**Table of elastic constant C44, elastic constant C13 and elastic constant C12 for crystals of space group P6_3/mmc**

Using VASP with r2SCAN+D3(BJ), I obtained elastic constant C44, elastic constant C13 and elastic constant C12 for 6 crystals of space group P6_3/mmc. These are listed in the table.

```
crystal  C44 (GPa)  C13 (GPa)  C12 (GPa)
NbSe2            7      10.42      52.81
InTe             8       9.00      17.46
NbTe2           10      12.38      29.37
MoSe2           17      11.80      45.90
WSe2            17      11.09      42.48
CdSe            18      36.19      67.33
```

The elastic constant C13 and the elastic constant C44 tend to rise together: a higher elastic constant C13 usually comes with a higher elastic constant C44. An exception is NbTe2: its elastic constant C13 (12.38 GPa) is higher than that of WSe2 (11.09 GPa), yet its elastic constant C44 (10 GPa) is lower than that of WSe2 (17 GPa). Of all the crystals, CdSe has the highest elastic constant C44, at 18 GPa, and NbSe2 has the lowest, at 7 GPa.